The table lists 18 crystals that contain tantalum with their formation energy, density and volume per atom, calculated with LDA in VASP 6.6.1. Values of mean atomic mass follow directly from the chemical formula.

| crystal | formation energy (eV/atom) | density (g/cm³) | mean atomic mass (u) | volume per atom (Å³) |
|---|---|---|---|---|
| TaNbP2O8 (I-4m2) | -2.30 | 6.168 | 38.6 | 10.40 |
| TaAlO4 (Pc) | -3.34 | 7.894 | 45.3 | 9.53 |
| ScTaO4 (I-4m2) | -3.56 | 6.254 | 48.3 | 12.83 |
| TiTaNbC3 (I4mm) | -0.78 | 9.420 | 59.6 | 10.51 |
| TaInO4 (P2/c) | -2.73 | 8.417 | 60.0 | 11.83 |
| Ta2O5 (Pmm2) | -3.17 | 8.626 | 63.1 | 12.15 |
| TiTaAlC (P6_3mc) | -0.71 | 8.185 | 67.0 | 13.58 |
| TaNO (P2_1/c) | -2.34 | 11.197 | 70.3 | 10.43 |
| TiTaAl2 (P4/mmm) | -0.33 | 7.475 | 70.7 | 15.70 |
| TiTa3C4 (Pmmm) | -0.77 | 12.537 | 79.8 | 10.58 |
| TaCoNiSi (P4mm) | -0.35 | 11.248 | 81.7 | 12.06 |
| Ta2NbC3 (Ima2) | -0.10 | 11.553 | 81.8 | 11.76 |
| Ta4NbMoC6 (Cm) | -0.52 | 12.689 | 82.1 | 10.74 |
| Ta3NbC4 (R-3m) | -0.66 | 13.095 | 85.5 | 10.84 |
| TaWMoAsP2 (Cm) | -0.59 | 11.020 | 99.6 | 15.01 |
| TaCoNiRu (Pmmm) | -0.29 | 13.405 | 99.9 | 12.38 |
| TaMo (Cmmm) | -0.11 | 14.309 | 138.4 | 16.07 |
| Ta5Mo3 (P4/mmm) | -0.16 | 15.157 | 149.1 | 16.33 |

Density: maximum for Ta5Mo3 (15.157 g/cm³), minimum for TaNbP2O8 (6.168 g/cm³). The mean atomic mass and the density tend to increase together.

TiTaAl2 and TiTaNbC3 run against this. TiTaAl2 has the higher mean atomic mass (70.7 u against 59.6 u), but its density, 7.475 g/cm³, is lower than the 9.420 g/cm³ of TiTaNbC3. TiTaAl2 is less dense than TiTaNbC3 even though its atoms are heavier. The reason is the larger volume per atom of TiTaAl2, 15.70 Å³, compared with 10.51 Å³ for TiTaNbC3. Density is mean atomic mass over volume per atom. A mean density of 13.294 g/cm³ is found for the 4 crystals that contain molybdenum, against 9.677 g/cm³ for the rest. Similar mean atomic mass, different density: TaNO has 70.3 u and 11.197 g/cm³, TiTaAl2 has 70.7 u and 7.475 g/cm³. Volumes calculated with LDA are usually slightly smaller than measured ones, so the densities come out slightly too high.